The table below lists the ionisation energy, electron affinity and minimum direct gap of 12 films that contain oxygen, all calculated with PBEsol in VASP 6.6.1.

<table>
<tr><th>crystal</th><th>crystal structure</th><th>film</th><th>ionisation energy (eV)</th><th>electron affinity (eV)</th><th>minimum direct gap (eV)</th></tr>
<tr><td>ScTaO4(010)</td><td>P-1</td><td>5.1 Å</td><td>3.9</td><td>1.2</td><td>2.68</td></tr>
<tr><td>Sr4As2O(100)</td><td>I4/mmm</td><td>4.8 Å</td><td>2.7</td><td>2.0</td><td>0.76</td></tr>
<tr><td>La2SeO2(11-20)</td><td>P-3m1</td><td>6.1 Å</td><td>4.0</td><td>2.0</td><td>2.09</td></tr>
<tr><td>MgO(110)</td><td>–</td><td>10 Å, Mg at the surface</td><td>4.7</td><td>2.6</td><td>2.09</td></tr>
<tr><td>AlInSi2O7(001)</td><td>–</td><td>9 Å, In at the surface</td><td>5.0</td><td>2.9</td><td>2.09</td></tr>
<tr><td>SiO2(101)</td><td>rutile</td><td>11.3 Å</td><td>7.0</td><td>3.2</td><td>3.79</td></tr>
<tr><td>HfPbO3(001)</td><td>Pnma</td><td>11.6 Å</td><td>5.4</td><td>3.3</td><td>2.41</td></tr>
<tr><td>ScGaO3(10-10)</td><td>P6_3/mmc</td><td>11.4 Å</td><td>4.9</td><td>3.5</td><td>1.89</td></tr>
<tr><td>ZrSeO(100)</td><td>P4/nmm</td><td>5.5 Å</td><td>4.8</td><td>4.0</td><td>0.81</td></tr>
<tr><td>Y6Sc3Al3S4O14(11-20)</td><td>–</td><td>8 Å, S at the surface</td><td>7.2</td><td>4.1</td><td>3.11</td></tr>
<tr><td>HfTiO4(100)</td><td>I-4m2</td><td>9.7 Å</td><td>6.5</td><td>4.1</td><td>2.63</td></tr>
<tr><td>ZnO(10-10)</td><td>–</td><td>8 Å, O at the surface</td><td>5.9</td><td>4.9</td><td>0.98</td></tr>
</table>

Comparing the columns, crystals with a larger electron affinity mostly have a higher ionisation energy as well. Compare ZrSeO(100) and SiO2(101). ZrSeO(100) has the larger electron affinity, 4.0 eV against 3.2 eV. But its ionisation energy, 4.8 eV, is lower than the 7.0 eV of SiO2(101). The largest electron affinity in the table belongs to ZnO(10-10) (4.9 eV). The smallest belongs to ScTaO4(010) (1.2 eV).